The table lists work function, density of states near the Fermi level and surface energy for 9 films with (110) faces that contain gold, all computed with PBEsol in VASP 6.6.1.

| crystal | crystal structure | film | work function (eV) | DOS within 0.2 eV of the Fermi level (states/eV per atom) | surface energy (J/m²) |
|---|---|---|---|---|---|
| CuAu3(110) | P4/mmm | 6.1 Å | 5.1 | 0.4 | 1.31 |
| AgAu5(110) | C2/m | 8.2 Å | 4.9 | 0.3 | 1.28 |
| Ni2AuSn(110) | Heusler | 6.5 Å | 4.9 | 0.6 | 1.29 |
| TiAu(110) | Pmma | 4.9 Å | 4.7 | 1.3 | 1.66 |
| GaCoAgAu(110) | P4mm | 4.1 Å | 4.7 | 1.0 | 1.29 |
| Nb2Au3(110) | I4/mmm | 4.1 Å | 4.5 | 1.3 | 1.86 |
| VZn2Au(110) | P4/mmm | 3.9 Å | 4.5 | 0.7 | 1.40 |
| YAuPb(110) | half-Heusler | 11.9 Å | 4.0 | 0.5 | 1.20 |
| Hf2Au(110) | I4/mmm | 6.8 Å | 3.9 | 1.5 | 2.14 |

The surface energy and the density of states near the Fermi level tend to move together: higher surface energy, higher density of states near the Fermi level. One exception is CuAu3(110). Its surface energy is higher than that of Ni2AuSn(110) (1.31 J/m² vs 1.29 J/m²), but its density of states near the Fermi level is lower (0.4 states/eV per atom vs 0.6 states/eV per atom). With almost equal surface energy (1.28 J/m² and 1.29 J/m²), AgAu5(110) and GaCoAgAu(110) still differ clearly in density of states near the Fermi level (0.3 states/eV per atom and 1.0 states/eV per atom). The highest density of states near the Fermi level belongs to Hf2Au(110) (1.5 states/eV per atom) and the lowest to AgAu5(110) (0.3 states/eV per atom).